For 8 crystals of space group Pmm2, the effective electron mass and minimum direct gap were calculated with PBEsol using SIESTA 5.4.2 and are given below. All calculations start from structures relaxed with r2SCAN.

```
crystal     electron mass (mₑ)  minimum direct gap (eV)
CaZr2PbO6                0.904                    3.212
Ba3HfTi2O9               0.726                    2.486
ZrSiGe2O6                0.381                    2.231
BaSrTi2O6                0.621                    2.076
CaSn2PbO6                0.238                    1.920
ZrHfGe2O6                0.581                    1.843
Zn8Te7Se                 0.090                    1.132
Cd8Te7Se                 0.051                    0.548
```

The largest minimum direct gap belongs to CaZr2PbO6 (3.212 eV). The smallest belongs to Cd8Te7Se (0.548 eV). The minimum direct gap and the effective electron mass tend to rise together: a larger minimum direct gap usually comes with a larger effective electron mass.

ZrSiGe2O6 and BaSrTi2O6 run against this tendency. The minimum direct gap is 2.231 eV for ZrSiGe2O6 and 2.076 eV for BaSrTi2O6, but the effective electron mass of ZrSiGe2O6, 0.381 mₑ, is smaller than that of BaSrTi2O6, 0.621 mₑ. A mean minimum direct gap of 2.429 eV is found for the 3 crystals that contain zirconium, against 1.632 eV for the remaining ones.